The following table lists 9 crystals of space group P3m1 that contain carbon together with their shear modulus and elastic constant C33, values that were obtained from MACE-MPA-0 calculations carried out in MACE.

```
crystal      shear modulus (GPa)  C33 (GPa)
Ta4NbMoC2N4                  115     606.58
Ta3Nb4WC4                    112     483.06
Hf5NbC3N3                    168     473.06
Si2GeC3                      139     455.57
Si4SnC5                      126     450.13
Ta3Cr3C4                     107     382.44
WMoGeC                        77     362.27
TiAl2Mo3C2                   101     315.51
ZrSiC2                        28     240.86
```

Of all the crystals listed, Hf5NbC3N3 shows the highest shear modulus (168 GPa), while the lowest shear modulus belongs to ZrSiC2 (28 GPa). Looking across the table, the elastic constant C33 is mostly higher where the shear modulus is higher, even if this does not hold for every pair of crystals. Hf5NbC3N3 runs against this tendency: its shear modulus of 168 GPa is higher than that of Ta4NbMoC2N4 (115 GPa), yet its elastic constant C33, 473.06 GPa, is lower than the 606.58 GPa found for Ta4NbMoC2N4. Averaging the shear modulus separately gives 132 GPa for the 3 crystals that contain niobium and 96 GPa for the rest of the table.